Below are the minimum direct gap and electron affinity of 9 films with (10-10) faces that contain germanium, each obtained from a PBEsol calculation in GPAW 26.7.0.

```
crystal         crystal structure              film  minimum direct gap (eV)  electron affinity (eV)
GeSn(10-10)              wurtzite   3.7 Å, H-capped                      1.3                   3.523
K2GeF6(10-10)               P-3m1            14.6 Å                      6.0                   1.359
SiGe3(10-10)               P6_3mc  13.7 Å, H-capped                      0.6                   3.743
SiGe2Sn(10-10)             P6_3mc   7.1 Å, H-capped                      0.7                   3.806
Ge3Sn(10-10)                P-3m1   3.6 Å, H-capped                      1.1                   3.619
SiGe(10-10)              wurtzite  10.2 Å, H-capped                      0.7                   3.643
GeC(10-10)               wurtzite   8.4 Å, H-capped                      2.6                   1.807
Ge(10-10)                P6_3/mmc   6.9 Å, H-capped                      0.9                   3.529
SiGe5C6(10-10)               P31m             9.5 Å                      0.7                   4.227
```

In most cases, the minimum direct gap is smaller where the electron affinity is larger. Compare SiGe5C6(10-10) and SiGe3(10-10): electron affinity 4.227 eV against 3.743 eV, minimum direct gap 0.7 eV against 0.6 eV. Despite the larger electron affinity, SiGe5C6(10-10) has the larger minimum direct gap. SiGe3(10-10) sits at the bottom in minimum direct gap with 0.6 eV. K2GeF6(10-10) sits at the top with 6.0 eV.